## A look at the maximum zone-centre phonon frequency without LO shift, minimum optical phonon frequency, bulk modulus and mean nearest-neighbour distance of crystals of three elements

I ran PBEsol calculations in the unnamed plane-wave code for 17 crystals of three elements, and the table collects the resulting maximum zone-centre phonon frequency without LO shift, minimum optical phonon frequency, bulk modulus and mean nearest-neighbour distance.

```
crystal   structure  max. phonon at Γ, no LO shift (cm⁻¹)  min. optical phonon at Γ (cm⁻¹)  bulk modulus (GPa)  mean nearest-neighbour distance (Å)
MgHfF6          R-3                                   655                               25               56.43                                 1.99
Cd2HgS3        P3m1                                   290                               27               61.13                                 2.53
CuAuSn8        C222                                   156                               33               61.93                                 2.77
In4CuAu      P4/mmm                                   166                               67               71.66                                 2.74
Al7As6P         R3m                                   437                               41               74.17                                 2.44
Mg6SeS5       P-62m                                   404                              133               74.67                                 2.58
Ni2AsBr       P-4m2                                   326                               93               81.81                                 2.30
In4NiPd      P4/mmm                                   187                               82               92.24                                 2.68
Ba3Lu2O6     I4/mmm                                   578                               51               97.04                                 2.25
Ba3MoO6        C2/m                                   747                               57               98.33                                 2.13
MgHfSi     P6_3/mmc                                   400                               85              106.52                                 2.70
Ni5AuSn6        R-3                                   258                               70              123.40                                 2.54
Al3SiC2    P6_3/mmc                                   670                               43              125.43                                 2.16
NbBiO4         P2/c                                   730                               66              135.93                                 1.99
Ti3MoSi2       Fmm2                                   465                              164              174.49                                 2.54
Ti3Co4Rh       R-3m                                   337                              121              213.51                                 2.38
MoSiC2       P6_3mc                                   777                               76              223.90                                 1.92
```

As a rule of thumb, the maximum zone-centre phonon frequency without LO shift and the mean nearest-neighbour distance pull in opposite directions here: where the maximum zone-centre phonon frequency without LO shift is higher, the mean nearest-neighbour distance tends to be smaller. The rule does not hold for Ti3MoSi2 compared with Ni2AsBr. Its maximum zone-centre phonon frequency without LO shift is higher (465 cm⁻¹ versus 326 cm⁻¹), but its mean nearest-neighbour distance is larger (2.54 Å versus 2.30 Å). MgHfSi and Ni5AuSn6 also go against the trend. With 400 cm⁻¹, the maximum zone-centre phonon frequency without LO shift of MgHfSi is higher than the 258 cm⁻¹ of Ni5AuSn6, but its mean nearest-neighbour distance is larger, at 2.70 Å compared with 2.54 Å.